Elastic constant C33 and elastic constant C12 for a set of crystals that contain germanium

The table below lists the elastic constant C33 and elastic constant C12 of 7 crystals that contain germanium, calculated with PW91 in SIESTA.

| crystal | C33 (GPa) | C12 (GPa) |
|---|---|---|
| MgGeN2 (P3m1) | 260 | 87.0 |
| Ge2SnC (P-6m2) | 177 | 45.9 |
| MgGeN2 (R3m) | 277 | 85.2 |
| LuIn2Ge (P4/mmm) | 81 | 46.5 |
| Ge2PbC (P-6m2) | 127 | 34.9 |
| ZnGeN2 (R3m) | 289 | 114.9 |
| Ti2Pt2SiGe (P-4m2) | 223 | 98.6 |

Elastic constant C12 and elastic constant C33 tend to rise together here, with some exceptions. Compare Ti2Pt2SiGe with MgGeN2 (R3m). The elastic constant C12 of Ti2Pt2SiGe is higher (98.6 GPa against 85.2 GPa), yet its elastic constant C33 (223 GPa) is lower than that of MgGeN2 (R3m) (277 GPa). Elastic constant C12 ranges from 34.9 GPa for Ge2PbC up to 114.9 GPa for ZnGeN2. Ge2SnC and LuIn2Ge have nearly the same elastic constant C12 (45.9 GPa and 46.5 GPa) but clearly different elastic constants C33 (177 GPa and 81 GPa). Mean elastic constant C12: 95.7 GPa for the 3 crystals that contain nitrogen, 56.5 GPa for all others.